### Worked example: density of states near the Fermi level, distance to the site's neighbours and change in volume per atom of point defects in crystals that contain molybdenum

We start with a table of 20 point defects in crystals that contain molybdenum. Its columns show the density of states near the Fermi level, distance to the site's neighbours and change in volume per atom, each calculated with Quantum ESPRESSO at the PBEsol level.

| crystal | crystal structure | defect | DOS within 0.4 eV of the Fermi level (states/eV per atom) | mean distance to neighbours (Å) | change in volume (%) |
|---|---|---|---|---|---|
| Mo2Si3Ge | Amm2 | 16.7% In | 0.27 | 2.7356 | 5.44 |
| TaWMo2N4 | P3m1 | 25% B | 0.28 | 2.2178 | 2.99 |
| NbMoN2 | Imm2 | 25% S | 0.31 | 2.4604 | 12.53 |
| WMoN2 | P6_3/mmc | Ti-doped, cell of 32 atoms | 0.33 | 2.1231 | −0.61 |
| TaW2Mo2C5 | P3m1 | V-doped, cell of 40 atoms | 0.34 | 2.1658 | −0.57 |
| TiMoC2 | R-3m | B-doped, cell of 28 atoms | 0.35 | 2.1909 | 0.64 |
| TaW2MoN4 | Amm2 | 25% C | 0.36 | 2.1895 | 0.55 |
| TiMoN2 | P6_3/mmc | Nb-doped, cell of 32 atoms | 0.41 | 2.1496 | 0.66 |
| MoN | P6_3mc | 12.5% B | 0.47 | 2.1773 | 1.28 |
| WMoN | I4_1md | 25% B | 0.48 | 2.1278 | 1.62 |
| W4Mo3N7 | P-6m2 | 16.7% Nb | 0.50 | 2.2112 | 0.50 |
| WMo | Cmmm | 12.5% Nb | 0.51 | 2.7376 | 0.68 |
| Cr2Mo2CN3 | P3m1 | 25% W | 0.51 | 2.1415 | 0.38 |
| Mo2C | Pbcn | 25% B | 0.54 | 2.1361 | 1.16 |
| Ti2NbMoN4 | P-3m1 | W-doped, cell of 32 atoms | 0.57 | 2.1606 | 0.12 |
| GaMo2C | P6_3/mmc | 6.25% W | 0.58 | 2.0961 | 0.02 |
| WMo2 | CdI2 type | Cr-doped, cell of 27 atoms | 0.63 | 2.6814 | −0.97 |
| NiMoP | P-62m | 16.7% As | 0.67 | 2.2915 | 1.70 |
| Ru6WMo | P-6m2 | 8.33% Ag | 0.82 | 2.7274 | 1.08 |
| NbRu2Mo | P4/mmm | Zr-doped, cell of 32 atoms | 1.05 | 2.8758 | 0.76 |

The density of states near the Fermi level ranges from 0.27 states/eV per atom for Mo2Si3Ge with 16.7% In up to 1.05 states/eV per atom for Zr-doped NbRu2Mo. Sorting the table by change in volume per atom does not put the density of states near the Fermi level into any recognisable order. Averaged over the 3 crystals that contain tantalum, the density of states near the Fermi level is 0.33 states/eV per atom, compared with 0.53 states/eV per atom for the remaining crystals.